## Table of computed band gap, electron affinity and ionisation energy for films with (11-20) faces that contain nitrogen

The table lists the band gap, electron affinity and ionisation energy of 7 films with (11-20) faces that contain nitrogen. We calculate all values with HSE06@PBE in GPAW 26.7.0. The geometries stem from an earlier relaxation at the PBE level.

| crystal | crystal structure | film | band gap (eV) | electron affinity (eV) | ionisation energy (eV) |
|---|---|---|---|---|---|
| GaAl3N4(11-20) | P3m1 | 7.9 Å | 3.6 | 3.0 | 6.543 |
| Ga3AlN4(11-20) | P3m1 | 4.8 Å | 2.5 | 3.8 | 6.366 |
| AlN(11-20) | wurtzite | 7.8 Å | 3.9 | 2.6 | 6.562 |
| GaInN2(11-20) | R3m | 10.2 Å | 1.4 | 4.7 | 6.058 |
| GaAlN2(11-20) | P3m1 | 4.8 Å | 2.7 | 3.6 | 6.311 |
| AlGaInN3(11-20) | P3m1 | 9.9 Å | 2.0 | 4.2 | 6.159 |
| Al5B5Sb2N8(11-20) | – | 7 Å, Sb at the surface | 1.8 | 3.6 | 5.424 |

The largest band gap belongs to AlN(11-20) (3.9 eV) and the smallest band gap to GaInN2(11-20) (1.4 eV). A higher ionisation energy mostly goes with a larger band gap in this set. The trend does not hold for Ga3AlN4(11-20) and GaAlN2(11-20). Although the ionisation energy of Ga3AlN4(11-20) is higher (6.366 eV against 6.311 eV), its band gap is smaller (2.5 eV against 2.7 eV).